Table of bulk modulus and density of states near the Fermi level for crystals of four elements

Calculated bulk modulus and density of states near the Fermi level of 6 crystals of four elements. Method PBE, program VASP.

| crystal | structure | bulk modulus (GPa) | DOS within 0.2 eV of the Fermi level (states/eV per atom) |
|---|---|---|---|
| Mn6Ga2CN | P4/mmm | 220.28 | 0.75 |
| MnAlCoCu | P4mm | 141.46 | 0.46 |
| Hf3TiC2N2 | P4mm | 247.29 | 0.25 |
| Al2GaAsN2 | Imm2 | 124.34 | 0.14 |
| Ga2BSbP2 | P3m1 | 69.74 | 0.14 |
| AlInSbP | P3m1 | 50.90 | 0.07 |

The highest density of states near the Fermi level belongs to Mn6Ga2CN at 0.75 states/eV per atom, the lowest density of states near the Fermi level to AlInSbP at 0.07 states/eV per atom. Density of states near the Fermi level and bulk modulus tend to rise together in this table. For Mn6Ga2CN the density of states near the Fermi level is higher than for Hf3TiC2N2 (0.75 states/eV per atom, 0.25 states/eV per atom), but the bulk modulus is lower (220.28 GPa, 247.29 GPa).